Using the unnamed code with r2SCAN, I calculated the density of states near the Fermi level and maximum atomic spin moment of 12 films with (111) faces, and these are the values.

```
crystal          crystal structure                     film  DOS within 0.2 eV of the Fermi level (states/eV per atom)  max. spin moment of an atom (μB)
Ti2Al3(111)                      –  12 Å, Ti at the surface                                                        0.6                              0.81
VPt3(111)               Cu3Au type                    6.8 Å                                                        1.1                              1.86
Co(111)                        fcc                    4.1 Å                                                        0.6                              2.01
Zn2Co3Pt15(111)                  –  11 Å, Zn at the surface                                                        0.9                              2.27
CoPt3(111)                       –  11 Å, Co at the surface                                                        0.8                              2.29
Ta9Fe2(111)                      –  10 Å, Fe at the surface                                                        1.3                              2.64
Mn4Ni4N(111)                     –   8 Å, Ni at the surface                                                        0.6                              3.44
Mn4Fe4N(111)                     –   8 Å, Fe at the surface                                                        0.9                              3.48
MnPt3(111)              Cu3Au type                   11.3 Å                                                        0.8                              4.25
GdZrPt6(111)                     –   9 Å, Zr at the surface                                                        0.8                              6.99
LaGdPt6(111)                     –   9 Å, La at the surface                                                        0.8                              6.99
GdPt3(111)              Cu3Au type                    4.7 Å                                                        1.0                              7.02
```

GdPt3(111) has the largest maximum atomic spin moment in the table (7.02 μB), and Ti2Al3(111) has the smallest maximum atomic spin moment (0.81 μB). There is no clear pattern connecting the density of states near the Fermi level with the maximum atomic spin moment in these data.